The table covers 10 crystals of space group P-6m2. Its columns give the formation energy, density and mean nearest-neighbour distance, computed with SevenNet-l3i5+D3(BJ) in SevenNet. Mean atomic mass comes from the chemical formula alone. No calculation was needed for it.

```
crystal,formation energy (eV/atom),density (g/cm³),mean nearest-neighbour distance (Å),mean atomic mass (u)
WMoS4,-0.9883,6.46,2.406,68.0
GaInCu2O4,-1.2012,6.26,1.910,47.0
GaInTe2,-0.2868,5.62,2.691,109.9
GaInSe2,-0.5047,5.22,2.557,85.6
Be2InN2Cl,-0.5015,5.00,1.947,32.7
GaInS2,-0.6423,4.29,2.442,62.2
YSc2AlO6,-3.2729,4.05,2.022,30.2
KCdHCO3,-1.2234,3.69,1.665,30.4
KSrCO3F,-2.5119,3.00,1.837,29.4
TiSiO4,-2.8466,1.86,1.671,23.3
```

The mean nearest-neighbour distance ranges from 1.665 Å for KCdHCO3 to 2.691 Å for GaInTe2. Compare the mean nearest-neighbour distance with the mean atomic mass. In most cases the crystal whose mean nearest-neighbour distance is larger also has the higher mean atomic mass.

Compare YSc2AlO6 and GaInCu2O4. YSc2AlO6 has the larger mean nearest-neighbour distance, 2.022 Å against 1.910 Å. But its mean atomic mass, 30.2 u, is lower than the 47.0 u of GaInCu2O4. The series GaInS2 2.442 Å, GaInSe2 2.557 Å, GaInTe2 2.691 Å changes one element at a time, down a single group. The mean nearest-neighbour distance grows steadily along it. These results say nothing about whether each crystal can actually be made. Some of them exist only on paper.